**Summary: maximum atomic spin moments of crystals that contain lead**

I calculated the maximum atomic spin moments of 8 crystals that contain lead with vdW-DF-cx, using SIESTA, and the values are collected below. Before these calculations, the structures were relaxed with PBE. The mean atomic mass is not a calculated result but follows from the formula.

```
crystal     structure  max. spin moment of an atom (μB)  mean atomic mass (u)
BaMnPbBi         Imm2                              3.95                 152.1
BaMnPbSb         Imm2                              3.86                 130.3
BaMnPbAs         Imm2                              3.68                 118.6
Tl2FePb2O6     I4/mmm                              2.71                  88.6
SrRu2PbO6       I-42m                              1.00                  59.3
RuSnPb2O6        Pmm2                              0.86                  73.0
HfTi2PbO6         R32                              0.62                  57.7
TiRuPb2O6        Pmm2                              0.43                  65.9
```

- As a tendency, I see a larger maximum atomic spin moment in the crystals whose mean atomic mass is higher.
- An exception to this tendency: RuSnPb2O6 has a mean atomic mass of 73.0 u, above the 59.3 u of SrRu2PbO6, but its maximum atomic spin moment (0.86 μB) is smaller than that of SrRu2PbO6 (1.00 μB).
- Of all entries, BaMnPbBi shows the largest maximum atomic spin moment, at 3.95 μB, while the smallest maximum atomic spin moment belongs to TiRuPb2O6, at 0.43 μB.